Survey of mean nearest-neighbour distance, formation energy and minimum direct gap across crystals of four elements

The table below lists the mean nearest-neighbour distance, formation energy and minimum direct gap of 11 crystals of four elements, calculated with LDA in CP2K 2026.2. The mean atomic mass requires no calculation of the kind reported here, since it is fixed by the chemical formula.

```
crystal     structure  mean atomic mass (u)  mean nearest-neighbour distance (Å)  formation energy (eV/atom)  minimum direct gap (eV)
Ge2SnTe2Se       P3m1                  99.7                                2.830                     -0.1515                     0.37
Zn5Te2Se2S       Imm2                  77.2                                2.440                     -0.5959                     0.98
GaInSeS        P6_3mc                  73.9                                2.476                     -0.5924                     0.74
AlInSbP          Pmm2                  73.6                                2.502                     -0.2247                     0.32
Al3BiAsP         Imm2                  66.0                                2.463                     -0.3071                     0.81
Sc2GaBiO6          Cm                  46.5                                2.026                     -2.7089                     2.29
Al2BAs2P        I-4m2                  40.9                                2.239                     -0.2289                     1.01
ScAl2In2N5       C2/m                  39.9                                2.099                     -0.9970                     2.04
AlInBN3          P3m1                  32.4                                1.746                     -0.6843                     1.17
AlGa2BN4          R3m                  29.2                                1.764                     -0.9897                     3.09
AlB5P2N4           Cm                  16.6                                1.515                     -0.7089                     0.59
```

The largest mean nearest-neighbour distance in the table belongs to Ge2SnTe2Se, with 2.830 Å. At the other end of the range lies AlB5P2N4, with 1.515 Å. A positive relation between mean nearest-neighbour distance and mean atomic mass is apparent. Crystals whose mean nearest-neighbour distance is larger generally have a higher mean atomic mass, though not in every case. One departure from the trend concerns AlInSbP and Zn5Te2Se2S. With 2.502 Å against 2.440 Å, AlInSbP has the larger mean nearest-neighbour distance, but its mean atomic mass (73.6 u) is lower than that of Zn5Te2Se2S (77.2 u).